Calculated minimum optical phonon frequency and formation energy of crystals of space group F-43m

For 9 crystals of space group F-43m, the minimum optical phonon frequency and formation energy were calculated with r2SCAN using the unnamed code. The results are collected in the following table.

```
crystal	min. optical phonon at Γ (cm⁻¹)	formation energy (eV/atom)
ZrSiO4	41.4	-3.198
SnSiO4	-115.3	-2.141
Li2GaAu	129.2	-0.531
LiInCo4Se8	95.6	-0.505
MgScTlAg	78.5	-0.281
TiTaAlW	140.4	-0.160
MgZrTlAg	86.5	-0.062
MgTiTlAg	85.8	0.058
In2NiAg	56.1	0.205
```

For the crystals listed, the formation energy gives no reliable indication of the minimum optical phonon frequency. By convention, imaginary phonon frequencies appear in the table below as negative values, and a structure with such a mode is not stable in this form.